Calculations with r2SCAN+D3(BJ) in VASP 6.6.1 were carried out for 7 crystals that contain rubidium. The table lists the resulting band gaps. Structural relaxation had been done separately, with r2SCAN. The mean atomic mass column was taken from the formula, not from the calculations.

```
crystal     structure  mean atomic mass (u)  band gap (eV)
RbCuAgBr4       I-4m2                 82.36           0.00
RbCuAgBr4      P4/nmm                 82.36           0.00
Rb4Au7Sn2        R-3m                150.62           0.00
Rb3K3Bi2        P-6m2                 98.96           0.25
RbHgCO3F        P-6m2                 52.15           0.47
Rb2SnBr6        Fm-3m                 85.45           1.68
CsRbGe2Br6         Pm                 84.31           3.55
```

No clear relation between the mean atomic mass and the band gap was found in this table. Rb2SnBr6 and CsRbGe2Br6 had nearly the same mean atomic mass (85.45 u and 84.31 u) but clearly different band gap: 1.68 eV against 3.55 eV.

Whether each of these crystals could be synthesised was outside what the calculations showed. Some had been proposed only on paper.